### Calculated maximum zone-centre phonon frequency without LO shift and minimum optical phonon frequency, crystals that contain yttrium

This table holds maximum zone-centre phonon frequency without LO shift and minimum optical phonon frequency of 15 crystals that contain yttrium. None of it is measured. I calculated everything with PET-OMAD-S in UPET 0.3.1. The mean atomic mass is not a calculated result. It follows from the formula.

```
crystal	structure	max. phonon at Γ, no LO shift (cm⁻¹)	min. optical phonon at Γ (cm⁻¹)	mean atomic mass (u)
YNi2B2C	I4/mmm	1261.9	146	40
YScGa2N4	P4/mmm	669.1	-186	41
Y2Sc2AlN5	C2/m	666.5	-54	36
YB2	P6/mmm	619.5	349	37
Y2Sc3N5	C2/m	609.9	156	38
Y6AlGaN8	C2/m	598.8	68	46
KYNiO3	Imm2	583.2	-89	39
YScIn2N4	Cm	570.7	117	52
YIn2N3	P-3m1	553.7	98	60
YSc2GaN4	I4/mmm	522.5	-145	38
CsYAl8	C2/m	367.3	74	44
Y3Mg2Zn	P-3m1	238.9	69	63
Y2InPdGe4	P4/mmm	216.7	29	86
KYTe2	R-3m	182.5	92	96
YAg2	I4/mmm	176.9	110	102
```

The minimum optical phonon frequency is highest for YB2, with 349 cm⁻¹, and lowest for YScGa2N4, with -186 cm⁻¹. The mean atomic mass and the minimum optical phonon frequency show no clear connection here. I split the table: 3 crystals contain gallium, with a mean minimum optical phonon frequency of -88 cm⁻¹. The rest have a mean of 91 cm⁻¹.

In this table I list a negative frequency where the mode is imaginary. An imaginary mode means the structure is not stable in this form.